The values in this table come from PBEsol calculations in the unnamed code and cover the maximum zone-centre phonon frequency without LO shift, lattice parameter a and band gap of 7 crystals of space group P-43m that contain tellurium. The mean atomic mass column derives from the formula of each crystal, not from the calculations.

```
crystal,"max. phonon at Γ, no LO shift (cm⁻¹)",a (Å),band gap (eV),mean atomic mass (u)
ZnHg3Te4,165.38,6.3978,0.000,147
MgHg3Te4,240.63,6.4942,0.000,142
Mg3HgTe4,263.46,6.4551,1.167,98
BeCu3Te4,464.31,5.7378,0.000,89
Mg3CdTe4,266.35,6.4508,1.812,87
Mg3ZnTe4,271.57,6.3469,1.842,81
Mg3BeTe4,407.75,6.2296,2.373,74
```

In the series Mg3ZnTe4 1.842 eV, Mg3CdTe4 1.812 eV, Mg3HgTe4 1.167 eV, one element moves down its group from entry to entry, and the band gap decreases every time. Ranking the crystals by band gap and by mean atomic mass gives broadly opposite orders, with a larger band gap usually meaning a lower mean atomic mass. Mg3HgTe4 departs from this tendency: its band gap is larger than that of BeCu3Te4 (1.167 eV against 0.000 eV), yet its mean atomic mass is higher (98 u against 89 u).